Formation energy, volume per atom and maximum zone-centre phonon frequency without LO shift of crystals of two elements

The table lists 9 crystals of two elements. For each, it gives the formation energy, volume per atom and maximum zone-centre phonon frequency without LO shift. All values were calculated with PET-OMAD-S in UPET 0.3.1.

| crystal | formation energy (eV/atom) | volume per atom (Å³) | max. phonon at Γ, no LO shift (cm⁻¹) |
|---|---|---|---|
| B13C2 (R-3m) | −0.07 | 7.377 | 1532.5 |
| NaC8 (Fddd) | −0.03 | 10.669 | 1399.8 |
| VC (rock salt) | −0.54 | 8.720 | 570.3 |
| AlP (zinc blende) | −0.57 | 20.466 | 431.8 |
| CuRu3 (P-6m2) | 0.13 | 13.034 | 281.9 |
| TiMo3 (R-3m) | −0.12 | 15.251 | 280.2 |
| Na2Tl (P6/mmm) | −0.09 | 27.251 | 162.7 |
| AuSb2 (Pa-3) | −0.09 | 24.755 | 158.3 |
| SrTl (CsCl type) | −0.47 | 32.669 | 90.3 |

The top value of the volume per atom belongs to SrTl: 32.669 Å³. The bottom value belongs to B13C2: 7.377 Å³. A higher maximum zone-centre phonon frequency without LO shift mostly goes with a smaller volume per atom. The link is not strict. Not every pair fits. NaC8 has the higher maximum zone-centre phonon frequency without LO shift, 1399.8 cm⁻¹ compared with 570.3 cm⁻¹ for VC. Its volume per atom, 10.669 Å³, is larger than the 8.720 Å³ of VC. Group the crystals by whether they contain carbon. The 3 that do average 8.922 Å³ in volume per atom. The others average 22.238 Å³.